Minimum direct gaps in a set of crystals of space group Cm

Below you'll find minimum direct gaps of 16 crystals of space group Cm, as calculated with PBE in the unnamed code. Mean atomic mass in the table comes from the formula, not from the calculations.

```
crystal       minimum direct gap (eV)  mean atomic mass (u)
Sc2SiGeO7                         4.5                  27.5
ScZn2Al3O8                        2.8                  27.5
GaAlN2                            2.8                  31.2
Al2GaP3                           1.7                  36.1
GaAlP2                            1.6                  39.7
ZnCdGe2O4                         1.4                  48.4
Cd2Pb3Te3Se2                      1.3                 138.7
Zn4CdSnO6                         1.2                  49.1
InAlN2                            1.1                  42.5
AlGa2In3P6                        0.8                  58.1
GaAlAs2                           0.8                  61.6
ZnSiO3                            0.8                  28.3
Ga3As2P                           0.6                  65.0
GaIn3P4                           0.5                  67.3
MgCd3O4                           0.4                  53.2
GaAlSb2                           0.3                  85.1
```

By and large, the minimum direct gap is smaller for crystals whose mean atomic mass is higher. Against the tendency, Cd2Pb3Te3Se2 and MgCd3O4 stand the other way round in minimum direct gap: Cd2Pb3Te3Se2 has the higher mean atomic mass (138.7 u vs. 53.2 u), but a minimum direct gap of 1.3 eV, which is larger than 0.4 eV.